Table of density and mean nearest-neighbour distance for crystals that contain carbon

For this part of the report, 15 crystals that contain carbon were calculated with PBE in VASP, and their density and mean nearest-neighbour distance are given in the table. Volumes calculated with PBE are usually a little larger than measured values, so the resulting densities are a little too low.

```
crystal	structure	density (g/cm³)	mean nearest-neighbour distance (Å)
Ta2CN	Pmma	14.52	2.19
WC2	P6_222	12.84	2.16
TaWMo2CN3	P3m1	12.11	2.17
Hf3NbC4	Pm-3m	11.53	2.30
TaNbC2	P-6	10.08	2.17
TiTaC2	P-4m2	7.67	2.07
TaNb2V3C6	P-6	7.16	2.06
SnC	R3m	6.60	2.20
NbCrAlC	P6_3mc	5.91	2.21
Ti4CN3	R-3m	5.23	2.13
MgHgC2O6	R-3	5.14	1.49
Si6SnC9	P3m1	3.78	1.83
NaYC2O6	C2	3.08	1.51
Sn3CO8	P3m1	2.96	1.69
Si5C3	P-43m	2.89	2.00
```

I found that a higher density usually went together with a larger mean nearest-neighbour distance. The trend was broken by WC2 and NbCrAlC: although the density of WC2 (12.84 g/cm³) was higher than that of NbCrAlC (5.91 g/cm³), its mean nearest-neighbour distance (2.16 Å) was smaller than that of NbCrAlC (2.21 Å). A second departure from the tendency appeared for MgHgC2O6 against Si5C3. The higher density belonged to MgHgC2O6 (5.14 g/cm³, compared with 2.89 g/cm³ for Si5C3), but the mean nearest-neighbour distance we calculated for MgHgC2O6 (1.49 Å) is smaller than that for Si5C3 (2.00 Å). For Ti4CN3 and MgHgC2O6, the density was nearly equal, 5.23 g/cm³ against 5.14 g/cm³, yet the mean nearest-neighbour distance differed clearly, 2.13 Å against 1.49 Å. Hf3NbC4 came out with the largest mean nearest-neighbour distance, 2.30 Å, and MgHgC2O6 with the smallest mean nearest-neighbour distance, 1.49 Å.